### Table of formation energy and band gap for crystals of space group P-43m

We calculated the formation energy and band gap of 20 crystals of space group P-43m with PBEsol, using VASP, and list them in the following table.

| crystal | formation energy (eV/atom) | band gap (eV) |
|---|---|---|
| Ta4Fe4BiSb3 | -0.2513 | 0.8 |
| In4AsP3 | -0.1974 | 0.3 |
| Cd4Te3S | -0.4130 | 0.5 |
| Co4OsN4 | 0.2412 | 0.0 |
| ZnCd3Te4 | -0.3772 | 0.8 |
| MgIn4P4O | 0.0739 | 0.0 |
| ZrHf3Pt4Ge4 | -1.0110 | 1.2 |
| Ti4H7F | -0.7673 | 0.0 |
| Si3As4 | -0.0134 | 0.2 |
| GdY3Ni4Sb4 | -0.9473 | 0.3 |
| Na3LuCdSe4 | -0.9084 | 1.0 |
| Si7Ge | 0.0069 | 0.3 |
| Ti4Co3IrSb4 | -0.7259 | 0.8 |
| In3BSb4 | 0.1700 | 0.0 |
| Zn4GeBr4 | -0.2485 | 0.0 |
| Mg4Se3S | -1.2595 | 2.6 |
| Hf3TiO8 | -3.5232 | 3.4 |
| Si4Ge3C | 0.1999 | 0.0 |
| Cs4SnTe4 | -0.8139 | 1.2 |
| Mg3Pd3As4 | -0.2988 | 0.0 |

- A larger band gap mostly goes with a lower formation energy, though not in every case.
- Exceptions exist. One is In4AsP3, whose band gap of 0.3 eV is larger than the 0.0 eV of Ti4H7F, while its formation energy of -0.1974 eV/atom is higher than the -0.7673 eV/atom of Ti4H7F.
- Grouping the crystals by whether they contain titanium gives a mean formation energy of -1.6721 eV/atom for the 3 that do and -0.3558 eV/atom for the others.
- Of all entries, Co4OsN4 has the highest formation energy, at 0.2412 eV/atom, and Hf3TiO8 the lowest formation energy, at -3.5232 eV/atom.